Table of shortest interatomic distance and density for crystals of two elements

These are calculated values, not measured ones: shortest interatomic distance and density for 10 crystals of two elements, computed with PBEsol using the unnamed plane-wave code. The mean atomic mass is not a calculated result. It follows directly from the chemical formula.

```
crystal               shortest distance (Å)  density (g/cm³)  mean atomic mass (u)
SnAu (NiAs type)                      2.776            11.61                 157.8
TaSe3 (P2_1/m)                        2.579             8.06                 104.5
V5Si3 (I4/mcm)                        2.339             5.55                  42.4
FeP2 (Pnnm)                           2.214             5.31                  39.3
NiSi2 (Fm-3m)                         2.334             4.87                  38.3
GeS (GeS type)                        2.436             4.70                  52.3
BaSi2 (P-3m1)                         2.409             4.38                  64.5
BeBr2 (Fm-3m)                         2.768             4.29                  56.3
Rb2Te (antifluorite)                  3.652             3.31                  99.5
MgO (wurtzite)                        1.976             2.82                  20.2
```

There is a tendency for the shortest interatomic distance to be larger where the mean atomic mass is higher. An exception to this is SnAu compared with Rb2Te. Its mean atomic mass is higher (157.8 u against 99.5 u), and still its shortest interatomic distance (2.776 Å) is smaller than that of Rb2Te (3.652 Å). The extremes of the shortest interatomic distance are Rb2Te at 3.652 Å and MgO at 1.976 Å.